We calculated the minimum optical phonon frequency, bulk modulus and shear modulus of 16 crystals that contain silicon. The method was SevenNet-l3i5, and the runs were done in SevenNet.

| crystal | min. optical phonon at Γ (cm⁻¹) | bulk modulus (GPa) | shear modulus (GPa) |
|---|---|---|---|
| NaYSi2O6 (P4/mmm) | 149.3 | 215.26 | 122 |
| PdRu3Si2Ge2 (Pm) | 78.3 | 169.83 | 56 |
| VSiGe (Fdd2) | 129.4 | 169.35 | 77 |
| Co2Pt2Si3Ge (Pm) | 42.2 | 164.67 | 47 |
| MgCu2SiO4 (P-3m1) | 59.5 | 164.58 | 40 |
| NiIrSiGe (Pmn2_1) | 76.7 | 157.30 | 40 |
| TiVSi3Ge (C2) | 125.8 | 150.53 | 71 |
| ZrCo2Si6 (Immm) | 92.4 | 150.13 | 50 |
| TiTaSi3Ge (C2) | 118.9 | 145.68 | 76 |
| NiPdSiGe (Pmn2_1) | 77.8 | 144.55 | 34 |
| CdNi2Si (P6_3/mmc) | 82.9 | 113.94 | 49 |
| Cu3Si2GeP6 (C2) | 68.8 | 88.95 | 28 |
| Si11Ge3 (R3m) | 49.1 | 86.37 | 44 |
| Si11Pb (P3m1) | 36.8 | 70.75 | 32 |
| HfSi3Se8 (C2/m) | −107.6 | 46.42 | 25 |
| Si3Sn7 (R3m) | 23.7 | 41.86 | 16 |

Put the shear modulus next to the minimum optical phonon frequency. Where the shear modulus is higher, the minimum optical phonon frequency is mostly higher as well. Not every pair follows this. For Co2Pt2Si3Ge, the shear modulus is 47 GPa, above the 34 GPa of NiPdSiGe. But the minimum optical phonon frequency of Co2Pt2Si3Ge is 42.2 cm⁻¹, which is lower than the 77.8 cm⁻¹ of NiPdSiGe. Si11Ge3 and Cu3Si2GeP6 are another case. Compare the shear modulus first: 44 GPa for Si11Ge3 and 28 GPa for Cu3Si2GeP6. So Si11Ge3 has the higher shear modulus. Now the minimum optical phonon frequency: 49.1 cm⁻¹ for Si11Ge3 and 68.8 cm⁻¹ for Cu3Si2GeP6. So the minimum optical phonon frequency of Si11Ge3 is lower, which goes against the tendency. Here is how to read a minus sign in this table. It marks an imaginary phonon frequency. An imaginary frequency means the structure is not stable in this form.